Calculated surface energy and mean nearest-neighbour distance of films that contain sulfur

This table gives surface energy and mean nearest-neighbour distance for 10 films that contain sulfur, all values calculated with MACE-MPA-0 in MACE 0.3.16.

<table>
<tr><th>crystal</th><th>crystal structure</th><th>film</th><th>surface energy (J/m²)</th><th>mean nearest-neighbour distance (Å)</th></tr>
<tr><td>ScS(110)</td><td>rock salt</td><td>5.5 Å</td><td>0.889</td><td>2.5433</td></tr>
<tr><td>In2CS(11-20)</td><td>R3m</td><td>5.8 Å</td><td>0.618</td><td>2.2508</td></tr>
<tr><td>NiS(10-10)</td><td>NiAs type</td><td>11.9 Å</td><td>0.535</td><td>2.3465</td></tr>
<tr><td>AlCuS2(110)</td><td>I-42d</td><td>3.8 Å</td><td>0.409</td><td>2.2192</td></tr>
<tr><td>ScBS3(100)</td><td>I-4m2</td><td>3.4 Å</td><td>0.390</td><td>2.0378</td></tr>
<tr><td>Cu2GeS3(100)</td><td>Imm2</td><td>5.6 Å</td><td>0.384</td><td>2.2435</td></tr>
<tr><td>CdS(10-10)</td><td>wurtzite</td><td>7.3 Å</td><td>0.289</td><td>2.5033</td></tr>
<tr><td>PbS(110)</td><td>rock salt</td><td>8.3 Å</td><td>0.212</td><td>2.7583</td></tr>
<tr><td>SnS(110)</td><td>Pnma</td><td>3.8 Å</td><td>0.205</td><td>2.5605</td></tr>
<tr><td>KCSN(010)</td><td>Pbcm</td><td>16.4 Å</td><td>0.196</td><td>1.7455</td></tr>
</table>

No consistent connection between mean nearest-neighbour distance and surface energy appears in the table. KCSN(010) has the smallest mean nearest-neighbour distance (1.7455 Å), and PbS(110) the largest (2.7583 Å). The mean nearest-neighbour distance of ScS(110) (2.5433 Å) is close to that of SnS(110) (2.5605 Å), while the surface energy is 0.889 J/m² and 0.205 J/m² respectively.